# Results for point defects in crystals that contain oxygen: maximum gap near the Fermi level and maximum atomic spin moment

Below are calculated values of the maximum gap near the Fermi level and maximum atomic spin moment for 9 point defects in crystals that contain oxygen. The method is r2SCAN, and the program is GPAW.

| crystal | crystal structure | defect | max. gap near the Fermi level (eV) | max. spin moment of an atom (μB) |
|---|---|---|---|---|
| SrAu2O4 | I4_1/a | Sr vacancy, cell of 27 atoms | 1.6 | 0.11 |
| SrTiO3 | cubic perovskite | Ti vacancy, cell of 34 atoms | 2.2 | 0.29 |
| BaTiO3 | Pm | Ti vacancy, cell of 29 atoms | 2.2 | 0.39 |
| ZrHf3O8 | I-42m | Cu-doped, cell of 24 atoms | 3.7 | 0.40 |
| Si2GeSnO8 | Cmm2 | Si vacancy (site 2 of 2), cell of 23 atoms | 3.0 | 0.40 |
| LaTiNO2 | I2_12_12_1 | 25% Cl | 1.3 | 0.41 |
| HfTiO4 | Pc | H interstitial, cell of 25 atoms | 3.0 | 0.44 |
| Zn2Sn3O8 | P6_3mc | Sn vacancy, cell of 25 atoms | 0.7 | 0.49 |
| ZnCr2O4 | I4_1/amd | O vacancy, cell of 27 atoms | 1.7 | 2.77 |

Of all crystals in the table, the O vacancy in ZnCr2O4 has the largest maximum atomic spin moment, at 2.77 μB. The smallest maximum atomic spin moment belongs to the Sr vacancy in SrAu2O4, at 0.11 μB. Knowing the maximum atomic spin moment of a crystal here says little about its maximum gap near the Fermi level.